## Calculated mean nearest-neighbour distance, minimum direct gap and formation energy of crystals that contain oxygen

Below are mean nearest-neighbour distance, minimum direct gap and formation energy for 8 crystals that contain oxygen, as obtained from calculations with r2SCAN+D3(BJ)-ATM in the unnamed plane-wave code.

| crystal | structure | mean nearest-neighbour distance (Å) | minimum direct gap (eV) | formation energy (eV/atom) |
|---|---|---|---|---|
| SiGeN2O | P2_1 | 1.690 | 4.6 | -1.268 |
| Na2LiRh3O6 | C2/m | 2.111 | 1.9 | -1.391 |
| SrCdO2 | P4/mmm | 2.450 | 0.9 | -2.108 |
| YCuO2 | R-3m | 1.923 | 3.0 | -2.610 |
| Ba2TaBiO6 | Fm-3m | 2.227 | 3.0 | -2.792 |
| K3Ta2NbO9 | P4/mmm | 2.157 | 2.7 | -2.908 |
| ZrSiO4 | F-43m | 1.674 | 5.4 | -3.183 |
| YNbO4 | C2/c | 1.950 | 4.3 | -3.494 |

The mean nearest-neighbour distance ranges from 1.674 Å for ZrSiO4 to 2.450 Å for SrCdO2. The data show a tendency for minimum direct gap to decrease as mean nearest-neighbour distance increases: entries with a larger mean nearest-neighbour distance mostly have a smaller minimum direct gap. Ba2TaBiO6 and Na2LiRh3O6 do not follow this tendency. Ba2TaBiO6 has the larger mean nearest-neighbour distance (2.227 Å against 2.111 Å), but its minimum direct gap is larger (3.0 eV against 1.9 eV).